Here we list 6 crystals of two elements together with their bulk modulus and density of states at the Fermi level. The values are results of AM05 calculations that we run in VASP.

| crystal | bulk modulus (GPa) | DOS at the Fermi level (states/eV per atom) |
|---|---|---|
| ScN (rock salt) | 211.74 | 0.0 |
| ZrN (rock salt) | 269.65 | 0.3 |
| NiSi2 (fluorite) | 162.52 | 0.3 |
| HfN (rock salt) | 293.48 | 0.3 |
| NiSi2 (I4/mmm) | 155.07 | 0.6 |
| NbN (rock salt) | 334.47 | 0.4 |

We find no clear link between bulk modulus and density of states at the Fermi level in these data. The table places NiSi2 (I4/mmm) at one end of the density of states at the Fermi level range, with 0.6 states/eV per atom, and ScN at the other, with 0.0 states/eV per atom.